**Table of mean nearest-neighbour distance and minimum direct gap: crystals that contain oxygen**

Below are the mean nearest-neighbour distance and minimum direct gap for 18 crystals that contain oxygen. All values are my own calculations, done with PBEsol in Quantum ESPRESSO 7.5.

```
crystal,structure,mean nearest-neighbour distance (Å),minimum direct gap (eV)
BaZr2PbO6,P4/mmm,2.25,3.44
Sr2HfSnO6,Fm-3m,2.21,4.01
NbInPb2O6,P4/mmm,2.15,1.69
Li2TaNbO6,Fm-3m,2.12,1.97
ScAgO2,I4_1/amd,2.12,1.98
SrTi2SnO6,P4/mmm,2.11,1.61
HfPbO3,Amm2,2.10,2.82
NaAlO2,R-3m,2.04,4.87
MgHfO3,R3c,2.03,5.22
Li5SbO5,C2/m,1.97,3.36
Mg2TiO4,spinel,1.91,4.54
NbGaO4,C2/m,1.88,3.84
TiWO5,C2,1.84,2.27
ZrHfSi2O8,P-4m2,1.83,3.61
Ti3GeO8,C2,1.78,3.60
Li4SiO4,Cmcm,1.77,5.37
Li3NbO8,I-42m,1.67,2.48
KCuH2O2,C2,1.40,2.47
```

In this set, knowing the mean nearest-neighbour distance of a crystal tells me little about its minimum direct gap. Ti3GeO8 and Li4SiO4 have nearly the same mean nearest-neighbour distance (1.78 Å and 1.77 Å) but clearly different minimum direct gaps: 3.60 eV and 5.37 eV. These calculations do not tell me whether all of these crystals can be made. Some of them exist only on paper.